Using VASP 6.6.1 with LAK, we calculated the degree of spin polarisation near the Fermi level, density of states near the Fermi level and net spin moment per atom of 15 crystals that contain titanium. The table summarizes the values. The crystal structures had been relaxed with PBE before these calculations were run. The mean atomic mass is taken from the formula of each crystal and was not calculated.

| crystal | structure | degree of spin polarisation (%) | DOS within 0.2 eV of the Fermi level (states/eV per atom) | net moment per atom (μB) | mean atomic mass (u) |
|---|---|---|---|---|---|
| ZrTiN2 | P-6m2 | 27.6 | 0.50 | 0.174 | 41.8 |
| YTiO3 | P3m1 | 100.0 | 0.32 | 0.200 | 37.0 |
| TiAlCoAg | P4mm | 44.1 | 0.63 | 0.360 | 60.4 |
| YTiO3 | R-3c | 100.0 | 0.15 | 0.200 | 37.0 |
| Ti3Pb3S2O2 | C2 | 0.3 | 0.39 | 0.127 | 86.1 |
| TiAl2Pt | Heusler | 78.5 | 0.39 | 0.562 | 74.2 |
| LaTiTeO2 | P4/mmm | 62.1 | 0.35 | 0.116 | 69.3 |
| TiW3CN3 | P3m1 | 6.7 | 0.34 | 0.108 | 81.7 |
| TiTaO4 | P-4m2 | 81.4 | 0.30 | 0.166 | 48.8 |
| Sr2TiMoS6 | I4/m | 93.2 | 0.26 | 0.199 | 51.1 |
| TiNbO4 | Imm2 | 93.2 | 0.49 | 0.165 | 34.1 |
| TiCu | Pmma | 30.7 | 0.61 | 0.447 | 55.7 |
| Sm2TiAlO6 | R-3 | 100.0 | 0.86 | 1.100 | 47.2 |
| TiAu | Pmma | 7.0 | 0.71 | 0.575 | 122.4 |
| BaHfTi2O6 | P4/mmm | 31.6 | 0.44 | 0.089 | 50.8 |

In most cases, a higher degree of spin polarisation near the Fermi level goes together with a lower mean atomic mass. One exception: TiAl2Pt has a higher degree of spin polarisation near the Fermi level than ZrTiN2 (78.5 % against 27.6 %), while the mean atomic mass of TiAl2Pt is higher (74.2 u against 41.8 u).